Here are 13 crystals that contain germanium. We calculated their density and volume per atom with PET-MAD-S 1.6, using UPET 0.3.1. Everything is calculated except the mean atomic mass. That one you read off the formula.

```
crystal      structure  density (g/cm³)  volume per atom (Å³)  mean atomic mass (u)
GeSn3Te4         Pm-3m            6.251                31.184                 117.4
TaGe2Sb            R3m            8.883                20.934                 112.0
Ge3Sb5            P4mm            6.056                28.332                 103.3
GeSn              F222            6.841                23.221                  95.7
Pd2Ge         P6_3/mmc           10.639                14.853                  95.2
RbRu2Ge2          Fddd            6.611                21.746                  86.6
Tl3GeF7         P4/mbm            7.235                17.084                  74.4
Ba3Al3SiGe2        R32            4.376                28.094                  74.0
GeAs              I4mm            5.993                20.441                  73.8
Sc2HfGeO7           Cm            5.070                13.489                  41.2
TiGe2N4            R3m            5.760                10.261                  35.6
GeO2                Cc            3.589                16.135                  34.9
Si2GeN4           Imma            5.003                 8.763                  26.4
```

Now compare the mean atomic mass with the volume per atom. A higher mean atomic mass mostly comes with a larger volume per atom. Here's an exception. The mean atomic mass of TaGe2Sb, 112.0 u, is higher than the 74.0 u of Ba3Al3SiGe2. Even so, the volume per atom of TaGe2Sb is smaller: 20.934 Å³, where Ba3Al3SiGe2 has 28.094 Å³.

The mean atomic mass of Tl3GeF7 is 74.4 u. For Ba3Al3SiGe2 it's 74.0 u. Almost the same. But the volume per atom is 17.084 Å³ for one and 28.094 Å³ for the other. The volume per atom runs from 8.763 Å³ for Si2GeN4 up to 31.184 Å³ for GeSn3Te4.